## Table of volume per atom and effective electron mass: crystals that contain hafnium

The table lists the volume per atom and effective electron mass of 10 crystals that contain hafnium, calculated with r2SCAN+rVV10 in the unnamed plane-wave code.

```json
[
  {"crystal": "HfGe5N4O6", "structure": "Cm", "volume per atom (Å³)": 11.1, "electron mass (mₑ)": 0.3},
  {"crystal": "HfTi2GeO8", "structure": "Pmm2", "volume per atom (Å³)": 10.9, "electron mass (mₑ)": 0.5},
  {"crystal": "KHf2BiO6", "structure": "I-42m", "volume per atom (Å³)": 13.4, "electron mass (mₑ)": 0.5},
  {"crystal": "HfGeSn2O8", "structure": "Pmm2", "volume per atom (Å³)": 10.9, "electron mass (mₑ)": 0.3},
  {"crystal": "Hf2SiGeO8", "structure": "I-4", "volume per atom (Å³)": 10.0, "electron mass (mₑ)": 1.5},
  {"crystal": "ZrHf2Pb3O9", "structure": "Pmm2", "volume per atom (Å³)": 14.3, "electron mass (mₑ)": 0.3},
  {"crystal": "Sr2ZrHfO6", "structure": "P4mm", "volume per atom (Å³)": 14.0, "electron mass (mₑ)": 0.6},
  {"crystal": "HfSiO4", "structure": "P6_3mc", "volume per atom (Å³)": 22.9, "electron mass (mₑ)": 0.6},
  {"crystal": "HfGe2SnO6", "structure": "P4/mmm", "volume per atom (Å³)": 13.2, "electron mass (mₑ)": 0.3},
  {"crystal": "HfSn3Se2S6", "structure": "C2/m", "volume per atom (Å³)": 23.9, "electron mass (mₑ)": 0.5}
]
```

The volume per atom is largest for HfSn3Se2S6, at 23.9 Å³, and smallest for Hf2SiGeO8, at 10.0 Å³. No clear link between effective electron mass and volume per atom appears in these values. Mean volume per atom: 11.2 Å³ for the 5 crystals that contain germanium, 17.7 Å³ for the rest.